# Crystals of space group P6_3/mmc that contain antimony, calculated net spin moment per atom, formation energy and volume per atom

This table holds calculated net spin moment per atom, formation energy and volume per atom for 9 crystals of space group P6_3/mmc that contain antimony. The calculations used PBE and were run in VASP. The mean atomic mass is not a calculated result. It follows from the formula.

```
crystal	net moment per atom (μB)	formation energy (eV/atom)	mean atomic mass (u)	volume per atom (Å³)
Cs6K3MnSb4	0.29	-0.35	104.1	45.24
Hf9FeRe3Sb	0.05	-0.27	167.3	20.17
Ta2Co3Sb4	0.52	0.17	114.0	20.12
Cs6Ba3FeSb4	0.15	-0.39	125.2	44.83
VMnCu3Sb4	0.19	-0.05	87.1	18.30
VCrNi3Sb4	0.00	-0.12	85.1	17.46
V2Ni3Sb4	0.00	-0.15	85.0	17.73
BaNi9Sb5	0.00	-0.32	85.0	17.52
LaCoSb	0.25	-0.63	106.5	23.91
```

Of the crystals listed, 3 contain nickel. Their mean net spin moment per atom is 0.00 μB, against 0.24 μB for the others. In most cases, the crystal with the larger net spin moment per atom also has the larger volume per atom. The tendency does not hold for Ta2Co3Sb4 and Cs6Ba3FeSb4. Here Ta2Co3Sb4 has the larger net spin moment per atom, 0.52 μB against 0.15 μB, but a smaller volume per atom, 20.12 Å³ against 44.83 Å³.

These calculations do not tell us whether each crystal can be made. Some of them exist only on paper.